Here you will find 11 point defects in crystals that contain oxygen together with their maximum gap near the Fermi level and maximum atomic spin moment. Every value comes from an LDA calculation run in CP2K 2026.2. Before these calculations, the crystal structures had been relaxed with HSE06.

```
crystal	crystal structure	defect	max. gap near the Fermi level (eV)	max. spin moment of an atom (μB)
GeO2	P3_121	Fe-doped, cell of 27 atoms	0.663	3.158
ZnGeO3	Pnma	P-doped, cell of 40 atoms	0.213	0.606
CaAl2O4	P2_1/m	Hg-doped, cell of 56 atoms	3.008	0.249
Al2O3	C2/m	P-doped, cell of 60 atoms	2.665	0.684
Y2O3	C2/m	Ge-doped, cell of 45 atoms	1.823	1.258
InAgSe2O8	C2/m	F-doped, cell of 48 atoms	1.063	0.416
SnO2	Pbcn	25% Mn	1.141	2.847
Ti3PbO7	P2_1/m	Ag-doped, cell of 44 atoms	1.528	0.366
CdSnO3	R3c	F interstitial, cell of 41 atoms	0.319	0.545
ZrO2	Pca2_1	Sb-doped, cell of 48 atoms	1.665	0.449
KZn2BBr2O3	R32	As-doped, cell of 36 atoms	1.658	0.659
```

We see no clear connection between maximum gap near the Fermi level and maximum atomic spin moment across these crystals. Of all entries, Hg-doped CaAl2O4 has the smallest maximum atomic spin moment and Fe-doped GeO2 the largest, at 0.249 μB and 3.158 μB respectively.